**Computed density, formation energy and volume per atom of selected crystals that contain antimony**

For 14 crystals that contain antimony, the density, formation energy and volume per atom were calculated with SevenNet at the SevenNet-l3i5 level. The results are given in the table. The mean atomic mass is not a result of the calculations but follows directly from the chemical formula.

```
crystal       structure  mean atomic mass (u)  density (g/cm³)  formation energy (eV/atom)  volume per atom (Å³)
B5SbAs4             R3m                  47.5             5.37                       0.078                 14.71
In8AuSb            C222                 123.7             7.47                      -0.071                 27.52
Ni6Sn2BiSb         Pmm2                  92.0             9.38                      -0.098                 16.29
AlGaIn2Sb4        P-4m2                 101.7             5.09                      -0.132                 33.15
Zn2Ni2SbAs         P4mm                  74.1             7.97                      -0.147                 15.44
Ga2In3Sb3As2         Cm                  99.9             5.36                      -0.168                 30.97
PtSb2             P-3m1                 146.2             9.43                      -0.396                 25.75
Al4SbP3            Amm2                  40.3             2.93                      -0.471                 22.86
NaLi2Sb         Heusler                  39.7             3.29                      -0.576                 20.02
La4BiSb            Cmmm                 147.7             7.26                      -0.840                 33.77
Y4NiPt3Sb4        P-43m                 123.9             8.73                      -1.151                 23.57
GeSb2O6              R3                  45.8             5.47                      -1.202                 13.90
Li3SbO3           I-43m                  27.2             3.83                      -1.761                 11.81
Nd2SbO2          I4/mmm                  88.4             6.63                      -2.603                 22.16
```

The largest volume per atom in the table is found for La4BiSb (33.77 Å³), and the smallest for Li3SbO3 (11.81 Å³). A tendency is observed for the mean atomic mass to be higher where the volume per atom is larger. Not every pair fits. For AlGaIn2Sb4 the volume per atom is 33.15 Å³ and the mean atomic mass is 101.7 u. For PtSb2 they are 25.75 Å³ and 146.2 u. The mean atomic mass of AlGaIn2Sb4 is lower, although its volume per atom is larger. A mean volume per atom of 30.55 Å³ is obtained for the 3 crystals that contain indium, compared with 20.03 Å³ for the rest.